The table lists the Poisson's ratio, formation energy and shear modulus of 18 crystals that contain zirconium, calculated with PET-OMat-S in UPET.

```json
[
  {"crystal": "ZrHf3Pt4Ge4", "structure": "P-43m", "Poisson's ratio": 0.327, "formation energy (eV/atom)": -0.982, "shear modulus (GPa)": 56.68},
  {"crystal": "Zr2Ta3N5", "structure": "I4/mmm", "Poisson's ratio": 0.366, "formation energy (eV/atom)": -1.257, "shear modulus (GPa)": 79.12},
  {"crystal": "ZrHfMoN3", "structure": "P3m1", "Poisson's ratio": 0.338, "formation energy (eV/atom)": -1.282, "shear modulus (GPa)": 89.73},
  {"crystal": "ZrMo3N4", "structure": "C2/m", "Poisson's ratio": 0.342, "formation energy (eV/atom)": -0.616, "shear modulus (GPa)": 94.20},
  {"crystal": "ZrFe2Sn", "structure": "Heusler", "Poisson's ratio": 0.234, "formation energy (eV/atom)": -0.224, "shear modulus (GPa)": 96.79},
  {"crystal": "ZrTaSi2", "structure": "Pmc2_1", "Poisson's ratio": 0.246, "formation energy (eV/atom)": -0.677, "shear modulus (GPa)": 100.40},
  {"crystal": "ZrVC2", "structure": "C2/m", "Poisson's ratio": 0.246, "formation energy (eV/atom)": -0.562, "shear modulus (GPa)": 143.45},
  {"crystal": "Zr2WMo3N6", "structure": "P3m1", "Poisson's ratio": 0.231, "formation energy (eV/atom)": -0.704, "shear modulus (GPa)": 192.48},
  {"crystal": "ZrAs", "structure": "rock salt", "Poisson's ratio": 0.340, "formation energy (eV/atom)": -1.086, "shear modulus (GPa)": 43.99},
  {"crystal": "ZrHf2V", "structure": "Imm2", "Poisson's ratio": 0.394, "formation energy (eV/atom)": 0.141, "shear modulus (GPa)": 22.08},
  {"crystal": "ZrHf3Mn8", "structure": "P3m1", "Poisson's ratio": 0.379, "formation energy (eV/atom)": -0.291, "shear modulus (GPa)": 39.91},
  {"crystal": "Zr2SiN4", "structure": "Imma", "Poisson's ratio": 0.318, "formation energy (eV/atom)": -1.139, "shear modulus (GPa)": 78.14},
  {"crystal": "Zr3TaN4", "structure": "R-3m", "Poisson's ratio": 0.297, "formation energy (eV/atom)": -1.602, "shear modulus (GPa)": 120.94},
  {"crystal": "Zr5Sn3", "structure": "P6_3/mcm", "Poisson's ratio": 0.292, "formation energy (eV/atom)": -0.574, "shear modulus (GPa)": 48.15},
  {"crystal": "ZrTaIr2Si2", "structure": "Pmn2_1", "Poisson's ratio": 0.307, "formation energy (eV/atom)": -0.965, "shear modulus (GPa)": 98.79},
  {"crystal": "ZrTa", "structure": "CsCl type", "Poisson's ratio": 0.464, "formation energy (eV/atom)": 0.199, "shear modulus (GPa)": 8.64},
  {"crystal": "BaLu2Zr", "structure": "P-6m2", "Poisson's ratio": 0.385, "formation energy (eV/atom)": 0.245, "shear modulus (GPa)": 8.42},
  {"crystal": "Zr2HfTiN4", "structure": "Cm", "Poisson's ratio": 0.263, "formation energy (eV/atom)": -1.780, "shear modulus (GPa)": 134.09}
]
```

Where the shear modulus is higher, the Poisson's ratio is mostly lower. The tendency does not hold for ZrMo3N4 and Zr5Sn3. Although the shear modulus of ZrMo3N4, 94.20 GPa, is higher than that of Zr5Sn3, 48.15 GPa, its Poisson's ratio of 0.342 is higher than the 0.292 of Zr5Sn3.